### Gallium vacancies: maximum shift of a host atom and outward shift of the neighbours

This page collects 10 gallium vacancies together with their maximum shift of a host atom and outward shift of the neighbours, which we calculated with SevenNet-0 using SevenNet 0.13.0.

```
crystal      crystal structure                                                                defect  max. shift of a host atom (Å)  mean outward shift of neighbours (Å)
Ga4In2Sb5As                 Pm                            Ga vacancy (site 3 of 4), cell of 23 atoms                           1.90                                 -0.52
Ga2Te2S                     Cc                   Ga vacancy (next to 1 S and 3 Te), cell of 39 atoms                           1.48                                 -0.41
Ga2Se2S                   Imm2                                          Ga vacancy, cell of 44 atoms                           1.33                                 -0.38
GaBP2                      R3m  Ga vacancy, +1% biaxial strain in the (0001) plane, cell of 27 atoms                           0.40                                 -0.27
AlGa2As3                    Cm                            Ga vacancy (site 4 of 4), cell of 23 atoms                           0.27                                 -0.25
Y2Ga8Co                 P4/mmm                            Ga vacancy (site 2 of 3), cell of 32 atoms                           0.23                                 -0.03
Al5Ga3Au4                P-43m                                          Ga vacancy, cell of 23 atoms                           0.06                                  0.01
AlGa2InO6                   Cm                            Ga vacancy (4-fold site), cell of 29 atoms                           0.39                                  0.07
GaN                   wurtzite                                          Ga vacancy, cell of 35 atoms                           0.21                                  0.15
Ga3InN4                   P3m1                            Ga vacancy (site 3 of 3), cell of 31 atoms                           0.30                                  0.28
```

- The Ga vacancy in Ga4In2Sb5As shows the largest maximum shift of a host atom in this set, 1.90 Å, and the Ga vacancy in Al5Ga3Au4 the smallest, 0.06 Å.
- Sorting the table by maximum shift of a host atom shows the outward shift of the neighbours mostly falling, so crystals with a larger maximum shift of a host atom usually have a smaller outward shift of the neighbours.
- The Ga vacancy in Ga3InN4 and the Ga vacancy in Al5Ga3Au4 break the pattern: the Ga vacancy in Ga3InN4 has the larger maximum shift of a host atom of the two (0.30 Å versus 0.06 Å), and still its outward shift of the neighbours (0.28 Å) is larger than that of the Ga vacancy in Al5Ga3Au4 (0.01 Å).